# A table of formation energy, mean nearest-neighbour distance and density for crystals of space group R-3m

I ran PBEsol calculations in VASP for 18 crystals of space group R-3m, and the table below gives the formation energy, mean nearest-neighbour distance and density that came out of them. Unlike the other columns, the mean atomic mass was not calculated but simply taken from the formula.

| crystal | formation energy (eV/atom) | mean nearest-neighbour distance (Å) | mean atomic mass (u) | density (g/cm³) |
|---|---|---|---|---|
| VMoN2 | -0.737 | 2.0687 | 43.7 | 7.91 |
| AlCo | -0.248 | 2.4653 | 43.0 | 5.97 |
| CdSi2 | 0.270 | 2.5571 | 56.2 | 4.67 |
| CoIrSi4 | -0.553 | 2.3138 | 60.6 | 7.26 |
| GaAg | -0.028 | 2.7899 | 88.8 | 8.90 |
| Fe2Co3Pd3 | 0.102 | 2.4230 | 76.0 | 10.10 |
| VAgP2 | -0.229 | 2.4822 | 55.2 | 6.25 |
| ZnPbSe2 | -0.442 | 2.7681 | 107.6 | 7.78 |
| CdNiTe2 | -0.163 | 2.7189 | 106.6 | 7.95 |
| LiAg4F5 | -1.292 | 2.3208 | 53.3 | 7.12 |
| BaCu4As2 | -0.359 | 2.5525 | 77.3 | 7.39 |
| Al6Ni | -0.135 | 2.6628 | 31.5 | 3.48 |
| YNbC2 | -0.511 | 2.2979 | 51.5 | 6.63 |
| V3BiSb | -0.010 | 2.6763 | 96.7 | 9.08 |
| FeCoSi4 | -0.485 | 2.3063 | 37.9 | 4.99 |
| Au2O3F | -0.110 | 2.1025 | 76.8 | 8.08 |
| Cd4SeS3 | -0.513 | 2.7233 | 78.1 | 6.35 |
| Al6O | -0.409 | 2.1218 | 25.4 | 1.97 |

The mean nearest-neighbour distance ranges from 2.0687 Å for VMoN2 up to 2.7899 Å for GaAg. The mean nearest-neighbour distance follows the mean atomic mass fairly well, in the sense that crystals whose mean atomic mass is higher mostly have a larger mean nearest-neighbour distance too. An example that does not follow the pattern is Au2O3F, whose mean atomic mass of 76.8 u exceeds the 31.5 u of Al6Ni, while the mean nearest-neighbour distance of Au2O3F (2.1025 Å) is smaller than that of Al6Ni (2.6628 Å).